The table below lists the change in volume per atom and distance to the site's neighbours of 12 point defects in crystals that contain sulfur, which we calculate with PBEsol in VASP.

```
crystal     crystal structure                                                             defect  change in volume (%)  mean distance to neighbours (Å)
CuCSN                     R3m                                                             25% Co                 -3.18                            1.838
Zn2SeS                  P-4m2   N-doped, +2% biaxial strain in the (001) plane, cell of 32 atoms                 -3.32                            1.958
Zn2CdHgS4                 R3m                                                              25% P                 -0.76                            2.388
KCu4S3                 P4/mmm                                         Se-doped, cell of 32 atoms                  0.98                            2.411
CuInS2                  I-42d                                         Ge-doped, cell of 32 atoms                 -0.55                            2.441
CdHgSeS                   R3m                                         As-doped, cell of 28 atoms                 -0.22                            2.564
AlAgS2                   P3m1                                         Cd-doped, cell of 36 atoms                  1.05                            2.575
ZnS                    P6_3mc                                                             25% Sb                  9.21                            2.771
Mg2HgSeS2                P3m1                                         Br-doped, cell of 24 atoms                  2.04                            2.838
TaPbS2               P6_3/mmc                                         Sb-doped, cell of 32 atoms                 -0.60                            2.840
HfSiS                  P4/nmm  Pb-doped, −1% biaxial strain in the (001) plane, cell of 24 atoms                  2.66                            2.842
ZnCd3Se2S2               P3m1                                          I-doped, cell of 32 atoms                  2.80                            2.943
```

Where the distance to the site's neighbours is larger, the change in volume per atom is mostly larger too. Sb-doped TaPbS2 and Se-doped KCu4S3 go against this tendency: Sb-doped TaPbS2 has the larger distance to the site's neighbours (2.840 Å against 2.411 Å), yet its change in volume per atom is smaller (-0.60 % against 0.98 %). I-doped ZnCd3Se2S2 has the largest distance to the site's neighbours in the table, 2.943 Å, and CuCSN with 25% Co has the smallest, 1.838 Å.